Calculations with MACE-MPA-0, carried out in MACE, provided the minimum optical phonon frequency, elastic constant C11 and volume per atom of the 14 crystals of three elements given in the table. Unlike the other columns, the mean atomic mass is not obtained from the calculations but from the formula of each crystal.

\begin{tabular}{lrrrr}
\hline
crystal & min. optical phonon at Γ (cm⁻¹) & C11 (GPa) & volume per atom (Å³) & mean atomic mass (u) \\
\hline
Zn3SiO5 (P4/nmm) & -145 & 215.6 & 11.010 & 33.8 \\
MnW2Si (Heusler) & -111 & 191.2 & 13.711 & 112.7 \\
CdPbSe2 (P3m1) & 13 & 37.9 & 35.033 & 119.4 \\
InAg3O2 (R-3m) & 26 & 30.4 & 19.621 & 78.4 \\
CaZn5O6 (P3m1) & 30 & 158.4 & 13.292 & 38.6 \\
HfNbO4 (P-4m2) & 60 & 354.8 & 11.057 & 55.9 \\
V3Cu3Sn2 (P-6m2) & 75 & 170.3 & 15.175 & 72.6 \\
NiReAs (half-Heusler) & 76 & 123.7 & 15.147 & 106.6 \\
Cu3HgC (Pm-3m) & 81 & 192.1 & 12.809 & 80.6 \\
InCuAg (I4mm) & 101 & 82.9 & 17.412 & 95.4 \\
InCu2Ag (F-43m) & 103 & 96.5 & 16.012 & 87.4 \\
MgNi2Ge (Heusler) & 128 & 142.5 & 13.027 & 53.6 \\
AlCo2Ru (Heusler) & 132 & 210.8 & 12.513 & 61.5 \\
ZrPtGe (half-Heusler) & 171 & 214.2 & 19.816 & 119.6 \\
\hline
\end{tabular}

The minimum optical phonon frequency ranges from −145 cm⁻¹ for Zn3SiO5 to 171 cm⁻¹ for ZrPtGe. No clear relation between the minimum optical phonon frequency and the mean atomic mass is apparent in this table. Among the crystals in the table, 4 contain oxygen. Their mean minimum optical phonon frequency is −7 cm⁻¹, while that of the others is 77 cm⁻¹. In the table of phonon frequencies, negative values denote imaginary frequencies, which indicate that the structure is not stable in this form.